For 13 crystals that contain mercury, we calculated the density of states near the Fermi level and Fermi velocity with PBE, using GPAW. The results are collected in the following table. All calculations start from structures relaxed beforehand with PBEsol. Keep in mind that the mean atomic mass comes from the chemical formula, not from the calculations.

```
crystal	structure	DOS within 0.2 eV of the Fermi level (states/eV per atom)	mean atomic mass (u)	mean Fermi velocity (×10⁵ m/s)
ZnHgSO	P3m1	0.2	78.51	1.90
MgHgS2	P4/mmm	0.2	72.25	5.37
HgSnS2	P4/mmm	0.2	95.86	8.03
HgPbTeSe	R3m	0.3	153.59	5.84
HgPbTeSe	P4/mmm	0.3	153.59	6.60
ZnHgSeO	P3m1	0.3	90.23	2.64
GaHg3	I4/mmm	0.3	167.87	11.88
InHg3	I4/mmm	0.3	179.15	12.41
HgSnS2	R-3m	0.3	95.86	5.59
AlHg3	I4/mmm	0.3	157.19	12.62
HgCdTe2	R-3m	0.5	142.05	6.48
HgBiS2	P3m1	0.5	118.42	3.15
Ca2HgSb	Heusler	0.8	100.63	5.61
```

The highest Fermi velocity in the table belongs to AlHg3, with 12.62 ×10⁵ m/s, and the lowest to ZnHgSO, with 1.90 ×10⁵ m/s. Crystals with a higher Fermi velocity mostly have a higher mean atomic mass as well.

HgSnS2 (P4/mmm) and HgPbTeSe (R3m) go against this tendency. With a Fermi velocity of 8.03 ×10⁵ m/s, HgSnS2 (P4/mmm) is above HgPbTeSe (R3m) (5.84 ×10⁵ m/s), while the mean atomic mass of HgSnS2 (P4/mmm), 95.86 u, is lower than that of HgPbTeSe (R3m), 153.59 u. Going down the group in the series AlHg3 12.62 ×10⁵ m/s, GaHg3 11.88 ×10⁵ m/s, InHg3 12.41 ×10⁵ m/s, the Fermi velocity does not change in one direction only. Splitting the table helps here: the 5 crystals that contain sulfur have an average Fermi velocity of 4.81 ×10⁵ m/s, the other crystals one of 8.01 ×10⁵ m/s.